# Effective electron mass, formation energy and band gap for a set of crystals that contain oxygen

For 7 crystals that contain oxygen, the effective electron mass, formation energy and band gap were computed with PBE, using SIESTA. The results are given in the table. The mean atomic mass in the table is not a result of the calculations. It follows directly from the formula.

```
crystal     structure  electron mass (mₑ)  formation energy (eV/atom)  mean atomic mass (u)  band gap (eV)
In2Cd3SiO8         Cm                0.16                      −1.483                 51.64            0.4
MgMnSO             Cm                0.29                      −1.375                 31.83            1.1
Ba3ZrTi2O9       Cmm2                0.65                      −3.381                 49.53            2.1
Hf2SiSnO8          Pc                0.44                      −2.665                 52.65            2.7
LuGaO3           Imm2                0.30                      −2.600                 58.54            2.9
Zr3Hf2O10      I4/mmm                0.86                      −3.542                 52.71            3.3
Li16Nb2N8O        R-3                1.05                      −1.024                 15.74            3.5
```

Crystals with a larger effective electron mass mostly have a larger band gap as well, though this is a tendency and not a strict rule. Compare Ba3ZrTi2O9 with LuGaO3. Although Ba3ZrTi2O9 has the larger effective electron mass (0.65 mₑ versus 0.30 mₑ), its band gap of 2.1 eV is smaller than the 2.9 eV of LuGaO3. Of all the crystals listed, Li16Nb2N8O has the largest band gap, at 3.5 eV. The smallest value belongs to In2Cd3SiO8, at 0.4 eV.